Worked example: electron affinity and band gap of films that contain oxygen

For this exercise we calculated the electron affinity and band gap of 6 films that contain oxygen with rSCAN, using VASP, and collected the results in the table. We did not relax the structures again, since they had already been relaxed with LDA.

| crystal | crystal structure | film | electron affinity (eV) | band gap (eV) |
|---|---|---|---|---|
| HfTiO4(100) | I-4m2 | 7.7 Å | 3.7 | 3.47 |
| LaYO3(010) | P2_1/m | 7.5 Å | 1.1 | 3.33 |
| SiSe2O6(010) | P2_1/c | 6.5 Å | 4.5 | 2.88 |
| Al2CO(11-20) | P-6m2 | 8.6 Å | 2.6 | 2.75 |
| In2O3(0001) | R-3c | 9.6 Å | 4.6 | 2.07 |
| AgTcO4(001) | I4_1/a | 11.1 Å | 5.8 | 1.23 |

No crystal in the table exceeds HfTiO4(100) in band gap (3.47 eV), and none falls below AgTcO4(001) (1.23 eV). Compare the electron affinity with the band gap: where the first is larger, the second is usually smaller. A counterexample is found in HfTiO4(100) and LaYO3(010): 3.7 eV against 1.1 eV in electron affinity, so HfTiO4(100) has the larger electron affinity, but 3.47 eV against 3.33 eV in band gap, so its band gap is larger.